For 9 crystals of space group P3m1, the densities of states near the Fermi level listed here come from calculations with r2SCAN+rVV10, carried out in VASP. The structures themselves were not optimized in this step but had already been relaxed with PBE. Unlike the other columns, the mean atomic mass needs no calculation of this kind, since it comes straight from the formula.

```
crystal      mean atomic mass (u)  DOS within 0.2 eV of the Fermi level (states/eV per atom)
InNiCu                      79.02                                                       0.49
CoPd3Te2Se2                 98.92                                                       0.66
Au7SiGe                    164.39                                                       0.31
Ga2PN                       46.11                                                       0.07
NiPdGe                      79.25                                                       0.47
Ga2SbN                      68.80                                                       0.32
Ga2AsN                      57.09                                                       0.12
GaBBi2                     124.62                                                       0.20
Zr2VCN2                     45.57                                                       0.39
```

The mean atomic mass and the density of states near the Fermi level show no clear connection in this table. Among the 4 entries that contain gallium, the mean density of states near the Fermi level is 0.18 states/eV per atom, while for the others it is 0.46 states/eV per atom. When only one element changes, down a group of the periodic table, the density of states near the Fermi level rises each time: Ga2PN 0.07 states/eV per atom, Ga2AsN 0.12 states/eV per atom, Ga2SbN 0.32 states/eV per atom. Although Ga2PN and Zr2VCN2 share almost the same mean atomic mass, namely 46.11 u and 45.57 u, they differ markedly in density of states near the Fermi level, with 0.07 states/eV per atom and 0.39 states/eV per atom.